The formation energy and volume per atom of 6 crystals that contain gallium follow. They were calculated with Quantum ESPRESSO 7.5, using PBEsol.

\begin{tabular}{lrrr}
\hline
crystal & structure & formation energy (eV/atom) & volume per atom (Å³) \\
\hline
Al2GaIn3Sb6 & P31m & -0.07 & 31.66 \\
AlGa3As3P & Pm & -0.36 & 22.07 \\
GaIn2AsN2 & P3m1 & 0.01 & 17.52 \\
TiGaP & P-62m & -0.52 & 14.96 \\
ScGaN2O8 & P-4 & -1.02 & 12.00 \\
Al2GaInN4 & Cm & -0.84 & 11.87 \\
\hline
\end{tabular}

There is a positive tendency. Where the formation energy is higher, the volume per atom is mostly larger too. An exception: GaIn2AsN2 has a higher formation energy than Al2GaIn3Sb6 (0.01 eV/atom against −0.07 eV/atom). Its volume per atom is smaller all the same (17.52 Å³ against 31.66 Å³). Of all entries, GaIn2AsN2 has the highest formation energy: 0.01 eV/atom. At the other end is ScGaN2O8, with −1.02 eV/atom.